### Computed band gap and net spin moment per atom for crystals that contain oxygen

Below are 12 crystals that contain oxygen. Their band gap and net spin moment per atom were calculated with AM05+U. The program was VASP. The structures used here come from an earlier relaxation with r2SCAN.

| crystal | structure | band gap (eV) | net moment per atom (μB) |
|---|---|---|---|
| V3WO8 | C2/m | 0.0 | 0.417 |
| Ti3WO8 | C2/m | 0.0 | 0.132 |
| Ba2NbFeO6 | P4/mmm | 0.0 | 0.497 |
| Li3Fe3PdO8 | R-3m | 1.3 | 1.000 |
| Ti2FeNiO6 | R3 | 1.4 | 0.600 |
| VFeO4 | Cmcm | 1.4 | 0.833 |
| Mg2ZnNiO4 | Pm | 1.5 | 0.250 |
| La3Al2FeO9 | Cmmm | 1.5 | 0.333 |
| Mg4ZnNi3O8 | P-6m2 | 1.8 | 0.375 |
| Mg4Zn3NiO8 | P3m1 | 1.8 | 0.125 |
| TiNiO3 | R-3 | 2.8 | 0.400 |
| CaMnC2O6 | R-3 | 3.8 | 0.500 |

There is no clear link between the net spin moment per atom and the band gap in this set.

Keep in mind that some of these crystals exist only on paper. The calculations do not show which of them can be made.